A table of gap between filled and empty levels and outward shift of the neighbours for point defects in crystals that contain arsenic

For 8 point defects in crystals that contain arsenic, the gap between filled and empty levels and outward shift of the neighbours were calculated with PBEsol in GPAW, and the results are collected below.

| crystal | crystal structure | defect | gap between filled and empty levels (eV) | mean outward shift of neighbours (Å) |
|---|---|---|---|---|
| Al2AsP | P-4m2 | As-on-P antisite, cell of 32 atoms | 1.128 | 0.1 |
| AlGa4As5 | R3m | Al-on-Ga antisite (site 3 of 4), cell of 40 atoms | 0.625 | 0.0 |
| AlIn2As2P | Imm2 | As-on-In antisite, cell of 30 atoms | 0.525 | 0.0 |
| Al2InAsP2 | Imm2 | As-on-In antisite, cell of 30 atoms | 0.432 | 0.0 |
| Ga5InAs6 | P3m1 | In-on-Ga antisite (site 3 of 5), cell of 36 atoms | 0.018 | 0.1 |
| CdSnAs2 | I-42d | Cd-on-As antisite, cell of 32 atoms | 0.000 | 0.2 |
| Ga3AlAs4 | Pmm2 | As vacancy (next to 4 Ga), cell of 31 atoms | 0.000 | −0.3 |
| AlGaIn2As4 | R3m | As-on-In antisite (site 1 of 2), cell of 32 atoms | 0.000 | 0.0 |

The gap between filled and empty levels does not follow the outward shift of the neighbours in any clear way here. The mean gap between filled and empty levels is 0.695 eV for the 3 crystals that contain phosphorus and 0.129 eV for those that do not.